**Crystals of three elements: volume per atom and effective electron mass**

Below are calculated volume per atom and effective electron mass for 6 crystals of three elements. Method: PBE, program: GPAW.

| crystal | volume per atom (Å³) | electron mass (mₑ) |
|---|---|---|
| Li8PbO6 (R-3) | 9.677 | 0.64 |
| HfSi7C8 (Pm) | 11.242 | 0.44 |
| Ta2Zn2O7 (Fd-3m) | 12.383 | 0.29 |
| LiPSe2 (Cm) | 20.869 | 0.06 |
| Al3AsP2 (Pmm2) | 21.769 | 0.31 |
| BaPbTe2 (P4/mmm) | 40.133 | 0.16 |

The volume per atom runs from 9.677 Å³ for Li8PbO6 up to 40.133 Å³ for BaPbTe2. As a rule, though with exceptions, the volume per atom is smaller where the effective electron mass is larger. Compare Al3AsP2 and Ta2Zn2O7: Al3AsP2 has an effective electron mass of 0.31 mₑ and Ta2Zn2O7 one of 0.29 mₑ, so Al3AsP2 has the larger effective electron mass. Its volume per atom is larger, though: 21.769 Å³ for Al3AsP2, 12.383 Å³ for Ta2Zn2O7.